We used UPET with PET-MAD-S 1.6 to calculate the isotopically pure lattice thermal conductivity at 300 K and volume per atom of 11 crystals that contain magnesium. The table shows what came out.

```
crystal   structure  lattice thermal conductivity at 300 K, single isotopes (W/(m K))  volume per atom (Å³)
MgGeN2         P3m1                                                              61.6                 11.96
MgBe2N2       P-3m1                                                              39.2                  7.56
Mg3ZnS4       P-43m                                                              22.0                 21.87
MgO            R-3m                                                              19.9                  9.36
MgZnO2       P4/mmm                                                              18.2                  9.52
Mg3BN3       P4/mmm                                                              17.6                 10.69
Mg4Te3Se      P-4m2                                                              12.2                 31.75
MgZnTe2      Pmc2_1                                                              11.9                 31.05
MgAl2S4      spinel                                                               9.8                 18.92
KMgBi        P4/nmm                                                               3.0                 33.47
Mg3Sb2        P-3m1                                                               1.4                 26.10
```

Crystals with a larger volume per atom mostly have a lower isotopically pure lattice thermal conductivity at 300 K. One case that goes against this is MgGeN2 compared with MgO. With a volume per atom of 11.96 Å³ against 9.36 Å³, MgGeN2 has the larger volume per atom, but its isotopically pure lattice thermal conductivity at 300 K of 61.6 W/(m K) is higher than the 19.9 W/(m K) of MgO. Mg3ZnS4 and Mg3BN3 also break the pattern: Mg3ZnS4 has the larger volume per atom (21.87 Å³ against 10.69 Å³), yet its isotopically pure lattice thermal conductivity at 300 K of 22.0 W/(m K) is higher than the 17.6 W/(m K) of Mg3BN3.